### Calculated net spin moment per atom and density of states near the Fermi level of crystals of three elements

We calculated the net spin moment per atom and density of states near the Fermi level of 6 crystals of three elements at the WC level with FLEUR. The values are listed in the table below. The crystal structures had previously been relaxed with LDA. The mean atomic mass requires no calculation, being determined by the composition of each crystal.

| crystal | structure | net moment per atom (μB) | mean atomic mass (u) | DOS within 0.2 eV of the Fermi level (states/eV per atom) |
|---|---|---|---|---|
| NdAlGe | I4_1md | 1.2 | 81 | 5.053 |
| Fe2CoNi | P4/mmm | 1.3 | 57 | 1.411 |
| Co5NiPd2 | P3m1 | 1.1 | 71 | 0.937 |
| Fe3RhN | Pm-3m | 1.4 | 57 | 1.224 |
| Fe3NiB2 | Fmm2 | 0.8 | 41 | 0.882 |
| BaFeO3 | cubic perovskite | 0.7 | 48 | 0.225 |

- Fe3RhN shows the largest net spin moment per atom of all entries, 1.4 μB. At the other end of the range lies BaFeO3, with 0.7 μB.
- On the whole, the density of states near the Fermi level tends to be higher where the net spin moment per atom is larger.
- A comparison of Fe3RhN and NdAlGe runs against this tendency. Fe3RhN has the larger net spin moment per atom of the two (1.4 μB against 1.2 μB), while its density of states near the Fermi level (1.224 states/eV per atom) is lower than that of NdAlGe (5.053 states/eV per atom).